**Volume per atom and density for a set of crystals of space group P-3m1 that contain phosphorus**

Calculations with VASP at the PBE level have now been completed for 18 crystals of space group P-3m1 that contain phosphorus, and the table gives their volume per atom and density. As for the mean atomic mass, it is given by the formula rather than computed.

\begin{tabular}{lrrr}
\hline
crystal & mean atomic mass (u) & volume per atom (Å³) & density (g/cm³) \\
\hline
BP4 & 26.9 & 12.8 & 3.509 \\
VBe2P3 & 27.0 & 12.8 & 3.506 \\
PC & 21.5 & 14.1 & 2.540 \\
Si3P2 & 29.2 & 16.0 & 3.035 \\
LiTi2P3 & 32.6 & 16.3 & 3.319 \\
CsB2P3 & 41.2 & 17.2 & 3.971 \\
Al3P2 & 28.6 & 17.5 & 2.715 \\
Al2GaP3 & 36.1 & 17.8 & 3.366 \\
Ga2P3 & 46.5 & 18.5 & 4.178 \\
Ga2InP3 & 57.9 & 18.5 & 5.197 \\
Al5P2 & 28.1 & 19.0 & 2.453 \\
YTaP2 & 83.0 & 19.5 & 7.075 \\
GaIn2P3 & 65.4 & 19.8 & 5.472 \\
GaIn5P6 & 69.1 & 20.5 & 5.592 \\
GaP2 & 43.9 & 20.9 & 3.494 \\
Si7P & 28.4 & 21.3 & 2.213 \\
TaTl3P2 & 142.7 & 25.6 & 9.246 \\
KCd2P2 & 65.2 & 26.4 & 4.098 \\
\hline
\end{tabular}

Where the mean atomic mass is higher, the volume per atom is usually larger too. For Ga2P3 and Si7P, things go the other way: Ga2P3 leads in mean atomic mass with 46.5 u against 28.4 u, but its volume per atom is smaller, at 18.5 Å³ compared with 21.3 Å³. Similar mean atomic masses do not mean similar volumes per atom, as GaIn2P3 and KCd2P2 show with 65.4 u and 65.2 u against 19.8 Å³ and 26.4 Å³.